Listed here are 20 crystals of three elements, each with its Debye temperature, bulk modulus and density as calculated in GPAW at the PBEsol level.

```
crystal      structure  elastic Debye temperature (K)  bulk modulus (GPa)  density (g/cm³)
TaNbMo            P3m1                         302.05                 217           12.241
LuHf2B6           R-3m                         705.56                 240           10.915
LuIn2Ge         P4/mmm                         220.05                  73            9.232
Al2RhRu        Heusler                         547.07                 215            8.115
CaAuAs    half-Heusler                         191.25                  70            7.550
Y3TlC            Pm-3m                         361.87                  85            7.011
CsHgSb        P6_3/mmc                         137.77                  24            6.418
Y3InN            Pm-3m                         402.72                  95            6.114
Zn3CdO4           P3m1                         324.93                 131            6.065
Sr3PbO           Pm-3m                         272.94                  47            6.000
ZnCd3Se4         P-43m                         201.71                  56            5.632
MgZnSe2           R-3m                         326.57                  73            5.330
NaSnN           P6_3mc                         335.43                  57            5.000
Ca3CdO4          Pm-3m                         556.17                 121            4.596
AlIn2P3          I-4m2                         344.09                  74            4.107
CaLiSb          P4/nmm                         308.50                  39            3.833
Si4GeC3          P-43m                         759.84                 163            3.616
Al2AsP            P3m1                         434.01                  79            3.057
Al3AsP2          I-4m2                         467.92                  82            2.830
Na3AsS4        P-42_1c                         213.90                  25            2.636
```

- Looking at the Debye temperature, the values span from 137.77 K for CsHgSb to 759.84 K for Si4GeC3.
- The bulk modulus and the Debye temperature broadly move together here, with a higher bulk modulus typically paired with a higher Debye temperature.
- One exception to this is TaNbMo, which has a higher bulk modulus than Al2AsP (217 GPa against 79 GPa), yet its Debye temperature of 302.05 K is lower than the 434.01 K of Al2AsP.